### Films that contain cobalt: density of states near the Fermi level and work function

This table gathers 15 films that contain cobalt and gives the density of states near the Fermi level and work function of each, as PW91 predicts them in SIESTA. A prior relaxation with PBE fixes the crystal structures used here.

```
crystal	crystal structure	film	DOS within 0.2 eV of the Fermi level (states/eV per atom)	work function (eV)
CoNiSi4(101)	P4/mmm	9.3 Å	0.23	4.955
CoNi2Si6(100)	I4/mmm	7.6 Å	0.27	4.767
Al4Co(10-11)	R-3m	4.9 Å	0.52	4.002
La2CoRuO6(010)	P2_1/c	8.6 Å	0.57	4.027
BaCoCuAs2(100)	I-4m2	4.1 Å	0.69	4.123
CoPdO2(10-10)	R-3m	6.6 Å	0.69	4.816
Fe2Co3(001)	I4/mmm	7.1 Å	0.71	3.684
HfCo(110)	CsCl type	4.5 Å	0.79	3.471
Al3Co2Ag2(010)	Cm	5.7 Å	0.96	3.869
Ti2CoNiSi2(100)	Pmn2_1	7.3 Å	1.06	4.188
Co3Ag(100)	I4/mmm	3.7 Å	1.09	4.116
FeCoPd2(110)	Pmmm	4.4 Å	1.12	4.758
Co4Pd(010)	Immm	7.1 Å	1.22	4.360
CoPd(001)	Fd-3m	7.5 Å	1.27	4.573
FeCoNi(11-20)	P3m1	3.8 Å	1.31	3.967
```

The densities of states near the Fermi level scatter without a clear trend when we order the crystals by work function. FeCoNi(11-20) has the highest density of states near the Fermi level in the table, 1.31 states/eV per atom, while CoNiSi4(101) has the lowest, 0.23 states/eV per atom.